# Crystals that contain silicon, formation energy and density of states near the Fermi level

I calculated the formation energy and density of states near the Fermi level of 9 crystals that contain silicon with PBE in GPAW 26.7.0, and the table below lists the results. The mean atomic mass is not a result of the calculations. It follows directly from the formula.

```
crystal,structure,mean atomic mass (u),formation energy (eV/atom),DOS within 0.2 eV of the Fermi level (states/eV per atom)
MgSiP2,P3m1,29,-0.243,0.151
TaSi2,P6_422,79,-0.475,0.342
Co3PtSi3Ge,R3,66,-0.391,0.461
Ni2RuSi6,Immm,43,-0.373,0.236
Mn3CoSi4,R3,42,-0.470,0.639
Ni3PdSi4,R3,49,-0.344,0.361
Zn3Pt4Si3,P2/m,106,-0.504,0.227
Ni2Pt2SiGe,P-6m2,101,-0.341,0.623
HfRuSi2,Pmma,84,-0.505,0.550
```

I see no clear relation between the density of states near the Fermi level and the formation energy in this table. In this set the density of states near the Fermi level is lowest for MgSiP2 (0.151 states/eV per atom) and highest for Mn3CoSi4 (0.639 states/eV per atom).